Calculations with PBE in the unnamed plane-wave code supplied the volume per atom and density for the 13 crystals of space group P6/mmm that contain boron listed here. No calculation was needed for the mean atomic mass, which is fixed by the composition of each crystal.

```
crystal   volume per atom (Å³)  density (g/cm³)  mean atomic mass (u)
W2B5                      11.4             8.76                    60
Ru4B                      17.6             7.85                    83
IrB6                       8.8             6.91                    37
NbB2                       9.3             6.83                    38
Al3WB2                    14.9             5.33                    48
PtB10                     10.6             4.32                    28
HfSi2B2                   20.2             4.21                    51
TiB4                       8.1             3.75                    18
ZrAl3B3N                  12.3             3.70                    27
TiB2H2                     7.9             2.99                    14
SiBN2                     10.3             2.69                    17
B5P                        9.6             2.45                    14
B4Cl3                     18.4             1.92                    21
```

As a rule, though not without exceptions, the mean atomic mass rises with the density. The trend fails for IrB6 against HfSi2B2: IrB6 leads in density (6.91 g/cm³ against 4.21 g/cm³), but its mean atomic mass is lower (37 u against 51 u). The atoms of HfSi2B2 are heavier than those of IrB6, yet HfSi2B2 is the less dense crystal. The reason is its larger volume per atom, 20.2 Å³ compared with 8.8 Å³. Of all the entries, W2B5 shows the highest density and B4Cl3 the lowest: 8.76 g/cm³ against 1.92 g/cm³.